Calculated elastic constant C44, band gap and shear modulus for crystals of space group R-3m that contain selenium

Here are 9 crystals of space group R-3m that contain selenium with their elastic constant C44, band gap and shear modulus. The values come from PBEsol calculations run in GPAW.

<table>
<tr><th>crystal</th><th>C44 (GPa)</th><th>band gap (eV)</th><th>shear modulus (GPa)</th></tr>
<tr><td>K4TeSe</td><td>8.26</td><td>2.0</td><td>8</td></tr>
<tr><td>CsLaSe2</td><td>19.98</td><td>2.0</td><td>19</td></tr>
<tr><td>LaTlSe2</td><td>26.60</td><td>1.4</td><td>21</td></tr>
<tr><td>CdPbSe2</td><td>30.37</td><td>0.2</td><td>25</td></tr>
<tr><td>CsScSe2</td><td>27.70</td><td>1.2</td><td>26</td></tr>
<tr><td>SnPbSe2</td><td>50.50</td><td>0.0</td><td>32</td></tr>
<tr><td>MgZnSe2</td><td>35.41</td><td>0.3</td><td>37</td></tr>
<tr><td>Sn2SeO3</td><td>45.12</td><td>1.6</td><td>44</td></tr>
<tr><td>Ge2SeS</td><td>74.52</td><td>0.0</td><td>52</td></tr>
</table>

Band gap and elastic constant C44 tend to move in opposite directions here. The crystals with a larger band gap mostly show a lower elastic constant C44. This does not hold for Sn2SeO3 and CdPbSe2, though: the band gap of Sn2SeO3 is larger (1.6 eV compared with 0.2 eV), yet its elastic constant C44 is higher than that of CdPbSe2 (45.12 GPa compared with 30.37 GPa).